Table of maximum shift of a host atom and defect formation energy for point defects in crystals that contain strontium

The maximum shift of a host atom and defect formation energy of 14 point defects in crystals that contain strontium were calculated with MACE-MPA-0. The program was MACE. The results are in the table.

| crystal | crystal structure | defect | max. shift of a host atom (Å) | defect formation energy (eV) |
|---|---|---|---|---|
| SrSn2As2 | R-3m | Sn interstitial, +1.6% biaxial strain in the (0001) plane, cell of 36 atoms | 1.74 | 2.120 |
| Ba2SrHfTi2O9 | P3m1 | Sr interstitial, cell of 31 atoms | 1.12 | 4.607 |
| SrSc2ZrO6 | Pmc2_1 | Sc interstitial, cell of 41 atoms | 0.89 | 3.728 |
| SrNi2Ge | P6_3/mmc | Sr interstitial, cell of 33 atoms | 0.50 | 2.793 |
| SrTiCuH6 | F-43m | Ti-on-Sr antisite, cell of 36 atoms | 0.49 | 1.738 |
| SrNi2As2 | I4/mmm | Ni-on-As antisite, +3% biaxial strain in the (001) plane, cell of 25 atoms | 0.34 | 1.483 |
| SrGa2H2 | P-3m1 | Ga vacancy, cell of 39 atoms | 0.33 | 1.790 |
| BaSrTi2O6 | Pmm2 | O vacancy (site 3 of 4), cell of 29 atoms | 0.32 | 4.985 |
| SrAl2 | cubic Laves | Sr vacancy, cell of 47 atoms | 0.21 | 1.846 |
| SrSb2O6 | P-31m | Li interstitial, cell of 28 atoms | 0.17 | -1.439 |
| BaSr2Ti3O9 | P4/mmm | Ba-on-Sr antisite, cell of 30 atoms | 0.09 | 0.417 |
| SrCaCu10 | P6/mmm | H interstitial, cell of 37 atoms | 0.07 | -0.028 |
| SrAuSi3 | I4mm | Si-on-Au antisite, cell of 25 atoms | 0.04 | 1.405 |
| BaSr3 | Fm-3m | Ba-on-Sr antisite (next to 4 Ba and 4 Sr), cell of 32 atoms | 0.03 | 0.009 |

The defect formation energy and the maximum shift of a host atom mostly rise together. A crystal with a higher defect formation energy usually has a larger maximum shift of a host atom. Compare the O vacancy in BaSrTi2O6 and the Sn interstitial in SrSn2As2. The defect formation energy is higher for the O vacancy in BaSrTi2O6, 4.985 eV against 2.120 eV. Still, the maximum shift of a host atom of the O vacancy in BaSrTi2O6 is smaller, 0.32 Å against 1.74 Å. The tendency fails for the Sr vacancy in SrAl2 and the Ni-on-As antisite in SrNi2As2 too. For the Sr vacancy in SrAl2, the defect formation energy is 1.846 eV. For the Ni-on-As antisite in SrNi2As2, it is 1.483 eV. So the Sr vacancy in SrAl2 has the higher defect formation energy. But the maximum shift of a host atom of the Sr vacancy in SrAl2 is 0.21 Å, and that of the Ni-on-As antisite in SrNi2As2 is 0.34 Å. The maximum shift of a host atom of the Sr vacancy in SrAl2 is therefore smaller. The defect formation energy ranges from -1.439 eV for the Li interstitial in SrSb2O6 to 4.985 eV for the O vacancy in BaSrTi2O6. The mean defect formation energy is 2.937 eV for the 4 crystals that contain titanium. For the others it is 1.371 eV. The energies below are for neutral defects, with atoms exchanged with the pure elements.